The following table gives the effective hole mass, effective electron mass and density for 10 crystals that contain aluminium. The values are results of LDA calculations run in SIESTA 5.4.2.

| crystal | hole mass (mₑ) | electron mass (mₑ) | density (g/cm³) |
|---|---|---|---|
| AlGaO3 (Cm) | 3.485 | 0.33 | 4.94 |
| AlGa3O6 (R3) | 1.456 | 0.28 | 5.98 |
| Al5As3P2 (R3m) | 0.283 | 0.31 | 3.24 |
| Zn2AlAgSe4 (I-42m) | 0.270 | 0.10 | 5.24 |
| AlIn3N4 (P3m1) | 0.199 | 0.07 | 6.31 |
| Al3Ga4As7 (P1) | 0.149 | 0.07 | 4.65 |
| GaAlAs2 (R3m) | 0.137 | 0.06 | 4.53 |
| AlGaIn2As2P2 (P1) | 0.130 | 0.07 | 4.69 |
| AlGa6InAs8 (Pm) | 0.080 | 0.03 | 5.22 |
| AlGa2In2As5 (P1) | 0.072 | 0.03 | 5.23 |

The crystals AlIn3N4 and Al5As3P2 mark the two ends of the range in density, with 6.31 g/cm³ and 3.24 g/cm³, respectively. Within this set, the density shows no evident dependence on the effective hole mass. Averaged over the 6 crystals that contain arsenic, the density is 4.59 g/cm³. The average for the other crystals is 5.62 g/cm³.